## Minimum optical phonon frequency, density and maximum zone-centre phonon frequency without LO shift of crystals that contain nitrogen

For 9 crystals that contain nitrogen, we calculated the minimum optical phonon frequency, density and maximum zone-centre phonon frequency without LO shift with PBE, using GPAW. The results are collected in the table below.

```json
[
  {"crystal": "Sr3SbN (Pm-3m)", "min. optical phonon at Γ (cm⁻¹)": 73.90, "density (g/cm³)": 4.67, "max. phonon at Γ, no LO shift (cm⁻¹)": 234},
  {"crystal": "Na4BrN (P-6m2)", "min. optical phonon at Γ (cm⁻¹)": -138.40, "density (g/cm³)": 2.24, "max. phonon at Γ, no LO shift (cm⁻¹)": 288},
  {"crystal": "ZrHfN2 (P4/mmm)", "min. optical phonon at Γ (cm⁻¹)": 171.97, "density (g/cm³)": 10.38, "max. phonon at Γ, no LO shift (cm⁻¹)": 493},
  {"crystal": "ScGa3N4 (Pm-3m)", "min. optical phonon at Γ (cm⁻¹)": 142.10, "density (g/cm³)": 6.23, "max. phonon at Γ, no LO shift (cm⁻¹)": 560},
  {"crystal": "NbN (I4_1md)", "min. optical phonon at Γ (cm⁻¹)": 216.68, "density (g/cm³)": 8.16, "max. phonon at Γ, no LO shift (cm⁻¹)": 574},
  {"crystal": "YScN2 (R3m)", "min. optical phonon at Γ (cm⁻¹)": 114.94, "density (g/cm³)": 4.10, "max. phonon at Γ, no LO shift (cm⁻¹)": 581},
  {"crystal": "YGaN2 (P-4m2)", "min. optical phonon at Γ (cm⁻¹)": 160.67, "density (g/cm³)": 5.13, "max. phonon at Γ, no LO shift (cm⁻¹)": 592},
  {"crystal": "ZnGeN2 (P3m1)", "min. optical phonon at Γ (cm⁻¹)": 117.83, "density (g/cm³)": 5.75, "max. phonon at Γ, no LO shift (cm⁻¹)": 754},
  {"crystal": "ZnGeN2 (R3m)", "min. optical phonon at Γ (cm⁻¹)": 119.93, "density (g/cm³)": 5.75, "max. phonon at Γ, no LO shift (cm⁻¹)": 760}
]
```

As a rule, the density tends to be higher where the minimum optical phonon frequency is higher. Against the tendency, the density of YGaN2 is lower than that of ZnGeN2 (P3m1) (5.13 g/cm³ against 5.75 g/cm³), even though YGaN2 has the higher minimum optical phonon frequency (160.67 cm⁻¹ against 117.83 cm⁻¹). The density ranges from 2.24 g/cm³ for Na4BrN to 10.38 g/cm³ for ZrHfN2.

Volumes calculated with PBE are usually slightly larger than measured ones, which makes the densities slightly too low. Newcomers sometimes read a negative entry in the phonon frequency table as an error. It is not. A negative value stands for an imaginary frequency, and that tells us the structure is not stable as given.